The values below are calculated, not measured. They give the outward shift of the neighbours and maximum shift of a host atom of 11 tin vacancies, from r2SCAN runs in the unnamed code.

```
crystal,crystal structure,defect,mean outward shift of neighbours (Å),max. shift of a host atom (Å)
CdSnAs2,P-4m2,"Sn vacancy, cell of 31 atoms",-0.400,0.41
SiGe4Sn3,Cm,"Sn vacancy (site 3 of 3), cell of 31 atoms",-0.259,0.60
CuAu5Sn6,P-3m1,"Sn vacancy (site 1 of 3), cell of 35 atoms",-0.011,0.10
Ti3Sn,Cu3Au type,"Sn vacancy, cell of 31 atoms",0.006,0.01
ZrPdSn,half-Heusler,"Sn vacancy, cell of 23 atoms",0.030,0.03
SnO2,Pbcn,"Sn vacancy, cell of 47 atoms",0.037,0.21
SnPS3,Pc,"Sn vacancy (9-fold site), cell of 39 atoms",0.044,1.04
CuSn,NiAs type,"Sn vacancy, cell of 31 atoms",0.057,0.10
SnSiO4,Cmmm,"Sn vacancy, cell of 23 atoms",0.118,0.35
Cd2GeSnO6,R3,"Sn vacancy, cell of 39 atoms",0.129,0.86
Sn3Te2S,P-3m1,"Sn vacancy (next to 3 S and 3 Te), cell of 23 atoms",0.157,0.39
```

The outward shift of the neighbours does not follow the maximum shift of a host atom in any clear way here. The outward shift of the neighbours is largest for the Sn vacancy in Sn3Te2S (0.157 Å) and smallest for the Sn vacancy in CdSnAs2 (-0.400 Å).